## Crystals that contain germanium: density and formation energy

Calculated values of the density and formation energy for 7 crystals that contain germanium are collected in the table. The calculations used PBEsol in VASP 6.6.1.

```json
[
  {"crystal": "Zr6GeSnC6", "structure": "R3m", "density (g/cm³)": 5.6, "formation energy (eV/atom)": -0.03},
  {"crystal": "PdPtGe2", "structure": "Pmn2_1", "density (g/cm³)": 11.6, "formation energy (eV/atom)": -0.52},
  {"crystal": "Ge2Sn5Pb3", "structure": "R3m", "density (g/cm³)": 6.6, "formation energy (eV/atom)": 0.19},
  {"crystal": "GePb2Se2S", "structure": "Immm", "density (g/cm³)": 7.4, "formation energy (eV/atom)": -0.40},
  {"crystal": "TiSi2GeO8", "structure": "P-1", "density (g/cm³)": 4.8, "formation energy (eV/atom)": -2.60},
  {"crystal": "Hf2Ti4SiGeO16", "structure": "I222", "density (g/cm³)": 5.5, "formation energy (eV/atom)": -3.01},
  {"crystal": "Si4GeC5", "structure": "P3m1", "density (g/cm³)": 3.8, "formation energy (eV/atom)": -0.14}
]
```

Comparing the formation energy with the density does not reveal any clear pattern here. For the 3 crystals that contain silicon, the density averages 4.7 g/cm³. The other crystals average 7.8 g/cm³. Looking at the density column, the highest value belongs to PdPtGe2 (11.6 g/cm³) and the lowest to Si4GeC5 (3.8 g/cm³).